## Table of surface energy and mean nearest-neighbour distance: films with (10-10) faces that contain aluminium

This entry records surface energy and mean nearest-neighbour distance for 7 films with (10-10) faces that contain aluminium. None of the values are measured: each comes from a PET-OMat-S calculation in UPET.

| crystal | crystal structure | film | surface energy (J/m²) | mean nearest-neighbour distance (Å) |
|---|---|---|---|---|
| Al(10-10) | hcp | 12.4 Å | 0.732 | 2.79 |
| YAlNi(10-10) | P-62m | 6.0 Å | 1.379 | 2.61 |
| Nb2Al3Ni(10-10) | P6_3/mmc | 8.9 Å | 1.949 | 2.57 |
| AlCu(10-10) | R-3m | 4.8 Å | 1.057 | 2.48 |
| AlNi(10-10) | R-3m | 4.7 Å | 1.423 | 2.42 |
| V2AlC(10-10) | P6_3/mmc | 10.1 Å | 2.941 | 2.17 |
| Cr2AlC(10-10) | P6_3/mmc | 7.3 Å | 2.667 | 2.13 |

Taken across the table, the crystals with the larger mean nearest-neighbour distance mostly show the lower surface energy. It does not hold for YAlNi(10-10) against AlCu(10-10): mean nearest-neighbour distance 2.61 Å against 2.48 Å, but surface energy 1.379 J/m² against 1.057 J/m², so the surface energy of YAlNi(10-10) is higher. For surface energy, the extremes are V2AlC(10-10) at 2.941 J/m² and Al(10-10) at 0.732 J/m², the former being the highest and the latter the lowest in the set.